### Crystals of the 2H-MoS2 type: lattice parameter a and minimum direct gap

The table below covers 6 crystals of the 2H-MoS2 type. The lattice parameter a and minimum direct gap in it were calculated with r2SCAN+rVV10, using the unnamed plane-wave code.

| crystal | a (Å) | minimum direct gap (eV) |
|---|---|---|
| HgI2 | 4.155 | 0.8 |
| WS2 | 3.170 | 1.9 |
| SiS2 | 3.224 | 0.7 |
| MoSe2 | 3.305 | 1.5 |
| MoS2 | 3.173 | 1.7 |
| MoTe2 | 3.542 | 1.1 |

A crystal with a larger minimum direct gap here usually has a smaller lattice parameter a, though it isn't a strict rule. Against the trend, MoTe2 has a larger minimum direct gap than SiS2, 1.1 eV against 0.7 eV, and a lattice parameter a that is larger, 3.542 Å against 3.224 Å. For minimum direct gap, the two ends are WS2 at 1.9 eV and SiS2 at 0.7 eV. Look at MoS2 1.7 eV, MoSe2 1.5 eV, MoTe2 1.1 eV. Going down the group, the minimum direct gap falls every time.